## Minimum direct gaps of crystals of three elements

This table holds calculated values for 10 crystals of three elements. It gives their minimum direct gaps. r2SCAN+SOC in the unnamed plane-wave code was used. Relaxation of the structures was done earlier, with PBEsol. The calculations do not give the mean atomic mass. The formula does.

| crystal | minimum direct gap (eV) | mean atomic mass (u) |
|---|---|---|
| CsPbI3 (cubic perovskite) | 0.276 | 144.2 |
| Zr2Pb3Se7 (I4/mmm) | 0.371 | 113.1 |
| ZrSiC2 (P3m1) | 0.953 | 35.8 |
| HfSi3C4 (P3m1) | 1.199 | 38.8 |
| Ce3ZrO8 (C2/c) | 2.176 | 53.3 |
| Li7BiO6 (R3) | 2.812 | 25.3 |
| K2TeCl6 (Fm-3m) | 2.835 | 46.5 |
| CsLaS2 (R-3m) | 2.877 | 84.0 |
| Ta3NbO10 (Amm2) | 3.258 | 56.8 |
| ZrHfO4 (I-4m2) | 4.854 | 55.6 |

The largest value of the minimum direct gap is 4.854 eV, for ZrHfO4. The smallest is 0.276 eV, for CsPbI3. Knowing the mean atomic mass does not help to predict the minimum direct gap in this set. The 4 crystals that contain oxygen have a mean minimum direct gap of 3.275 eV. The others have a mean of 1.418 eV.